Calculated degree of spin polarisation near the Fermi level, Fermi velocity and net spin moment per atom of crystals with the rock-salt structure

The table lists the degree of spin polarisation near the Fermi level, Fermi velocity and net spin moment per atom of 12 crystals with the rock-salt structure, which we calculate with PBE in FLEUR. Before these calculations, PBEsol relaxes all crystal structures. The mean atomic mass does not come from the calculations: it follows from the formula.

```
crystal	mean atomic mass (u)	degree of spin polarisation (%)	mean Fermi velocity (×10⁵ m/s)	net moment per atom (μB)
MnN	34.47	20.40	5.1	1.3
GdC	84.63	23.18	4.1	3.4
FeSi	41.97	62.65	2.6	0.6
FeAs	65.38	63.34	2.9	1.1
FeTe	91.72	76.06	2.2	1.3
VSe	64.96	83.52	2.0	1.4
NiCl	47.07	88.67	3.3	0.5
TmSb	145.34	90.72	0.7	0.8
TmN	91.47	94.39	0.6	0.9
FeO	35.92	97.40	3.2	2.0
HoAs	119.93	97.45	0.3	1.9
DyAs	118.71	98.05	0.2	2.5
```

MnN gives the lowest degree of spin polarisation near the Fermi level we find in this table, 20.40 %, while DyAs gives the highest degree of spin polarisation near the Fermi level, 98.05 %. As a tendency, the table pairs a higher Fermi velocity with a lower degree of spin polarisation near the Fermi level. FeO and VSe go against this tendency. The Fermi velocity of FeO is higher (3.2 ×10⁵ m/s against 2.0 ×10⁵ m/s), yet its degree of spin polarisation near the Fermi level is higher (97.40 % against 83.52 %).